# Point defects in crystals that contain phosphorus: calculated outward shift of the neighbours and maximum gap near the Fermi level

The values in the table below are the outward shift of the neighbours and maximum gap near the Fermi level of 11 point defects in crystals that contain phosphorus, calculated with LDA using GPAW.

| crystal | crystal structure | defect | mean outward shift of neighbours (Å) | max. gap near the Fermi level (eV) |
|---|---|---|---|---|
| Al3As2P | I-4m2 | P vacancy, cell of 29 atoms | -0.20 | 1.05 |
| Al4Ga2As3P3 | Pm | Ga-on-Al antisite (site 1 of 4), cell of 24 atoms | 0.01 | 1.19 |
| Al2PN | R3m | P vacancy, cell of 27 atoms | -0.23 | 0.38 |
| GaP | R-3m | P vacancy, cell of 27 atoms | -0.29 | 0.48 |
| Ga6AsP5 | P3m1 | As-on-P antisite (site 2 of 5), cell of 36 atoms | 0.06 | 1.29 |
| AlP | zinc blende | P-on-Al antisite, cell of 32 atoms | 0.02 | 0.93 |
| In2AsP | P-4m2 | P vacancy, cell of 31 atoms | -0.28 | 0.41 |
| GaAlP2 | Cm | Ga vacancy (site 2 of 2), cell of 31 atoms | -0.09 | 0.94 |
| ZnSiP2 | I-42d | Si-on-Zn antisite, cell of 32 atoms | -0.04 | 0.79 |
| Ba2PCl | R-3m | P-on-Cl antisite, cell of 28 atoms | -0.07 | 0.66 |
| Al6As5P | P3m1 | P-on-As antisite (site 4 of 5), cell of 36 atoms | -0.06 | 1.28 |

The outward shift of the neighbours ranges from -0.29 Å for the P vacancy in GaP up to 0.06 Å for the As-on-P antisite in Ga6AsP5. The outward shift of the neighbours follows the maximum gap near the Fermi level fairly well, in the sense that crystals whose maximum gap near the Fermi level is larger mostly have a larger outward shift of the neighbours too. Not every pair fits, though. The P vacancy in Al3As2P has a maximum gap near the Fermi level of 1.05 eV and the Si-on-Zn antisite in ZnSiP2 one of 0.79 eV, so the P vacancy in Al3As2P is the one with the larger maximum gap near the Fermi level, and still its outward shift of the neighbours of -0.20 Å is smaller than the -0.04 Å of the Si-on-Zn antisite in ZnSiP2.